This section turns to 13 crystals that contain lithium, whose density, mean nearest-neighbour distance and band gap were computed with PBE+D3(BJ) as implemented in SIESTA and are listed in the table that follows. The column of mean atomic masses stands apart from the rest, as these values follow from the formula rather than from the calculations.

| crystal | structure | density (g/cm³) | mean atomic mass (u) | mean nearest-neighbour distance (Å) | band gap (eV) |
|---|---|---|---|---|---|
| Li3AlH6 | R-3 | 1.081 | 5 | 1.77 | 3.7 |
| NaLiBr2 | P4/mmm | 3.420 | 47 | 2.84 | 4.6 |
| Li2S | antifluorite | 1.722 | 15 | 2.43 | 3.4 |
| LiBr | CsCl type | 3.449 | 43 | 3.01 | 3.2 |
| Li4SO | P4/mmm | 1.866 | 13 | 2.16 | 2.7 |
| Li2Te | antifluorite | 3.599 | 47 | 2.77 | 2.8 |
| BaLi4N2 | I4_1/amd | 3.122 | 28 | 2.09 | 0.8 |
| LiC | Immm | 1.398 | 9 | 1.73 | 3.0 |
| LiBr | NiAs type | 3.649 | 43 | 2.70 | 5.3 |
| Li3Bi | Fm-3m | 5.404 | 57 | 2.84 | 0.4 |
| Li2CuF4 | P2_1/c | 3.670 | 22 | 1.94 | 0.8 |
| LiInF4 | R-3m | 4.641 | 33 | 2.11 | 3.6 |
| LiCuBr2 | P-4m2 | 4.395 | 58 | 2.51 | 2.0 |

Of all the crystals listed, LiBr (CsCl type) shows the largest mean nearest-neighbour distance (3.01 Å), while the smallest mean nearest-neighbour distance belongs to LiC (1.73 Å). The mean nearest-neighbour distance and the mean atomic mass broadly move together in this set, so that crystals with a larger mean nearest-neighbour distance mostly show a higher mean atomic mass as well. The comparison between LiBr (CsCl type) and LiCuBr2 does not fit this picture. The mean nearest-neighbour distance of LiBr (CsCl type) is 3.01 Å, larger than the 2.51 Å of LiCuBr2, but the mean atomic mass of LiBr (CsCl type) is lower, at 43 u compared with 58 u.